# Calculated distance to the site's neighbours and change in volume per atom for point defects in crystals that contain sulfur

For 18 point defects in crystals that contain sulfur I calculated the distance to the site's neighbours and change in volume per atom with PBE+D3(BJ), using VASP 6.6.1. The results are in the table.

```
crystal,crystal structure,defect,mean distance to neighbours (Å),change in volume (%)
W2SeS3,P3m1,12.5% V,2.36,-1.069
Sn2Se3S,P3m1,25% Bi,2.85,1.092
TiS2,CdI2 type,"25% Sc, +3% biaxial strain in the (0001) plane",2.51,-0.222
MoSeS,P3m1,8.33% Sb,2.65,2.259
ZrS2,CdI2 type,"Te-doped, cell of 27 atoms",2.88,2.565
ZrHfS4,P-3m1,"As-doped, +1.5% biaxial strain in the (0001) plane, cell of 24 atoms",2.69,-0.814
PtSn2Se2S4,P3m1,25% Sb,2.62,-0.289
TaWS4,P-6m2,"Cl-doped, cell of 24 atoms",2.49,-1.327
W3MoSeS7,P3m1,14.3% Sb,2.89,3.067
HfSnS4,P2/m,"La-doped, +1.5% biaxial strain in the (100) plane, cell of 24 atoms",2.82,-0.623
VWTe2S2,P-6m2,"Br-doped, cell of 24 atoms",2.52,-0.074
Sb6Te4Se3S2,P1,"I-doped, cell of 30 atoms",3.21,1.179
Mo3SeS5,Cm,20% Cl,2.54,1.511
Sn3Se2S4,P-3m1,25% I,3.09,2.474
Ga3InS4,P3m1,"As-doped, cell of 32 atoms",2.64,0.691
PtSnSe3S,Pm,25% Al,2.54,-2.771
Mo2Sn2SeS7,P3m1,25% Re,2.41,0.258
TiWTe2S2,P-6m2,25% Cl,2.46,-2.639
```

Sorting by distance to the site's neighbours roughly sorts by change in volume per atom too, since larger distances to the site's neighbours tend to come with larger changes in volume per atom. One pair that does not fit is La-doped HfSnS4 (distance to the site's neighbours 2.82 Å, change in volume per atom −0.623 %) and Mo3SeS5 with 20% Cl (distance to the site's neighbours 2.54 Å, change in volume per atom 1.511 %). The distance to the site's neighbours of La-doped HfSnS4 is larger, and still its change in volume per atom is smaller. Likewise, PtSnSe3S with 25% Al does not follow the trend when set against Mo2Sn2SeS7 with 25% Re: with 2.54 Å its distance to the site's neighbours is larger than the 2.41 Å of Mo2Sn2SeS7 with 25% Re, and still its change in volume per atom is smaller (−2.771 % vs. 0.258 %). Taking only the 4 crystals that contain molybdenum, I get a mean change in volume per atom of 1.774 %, against −0.130 % for all other entries.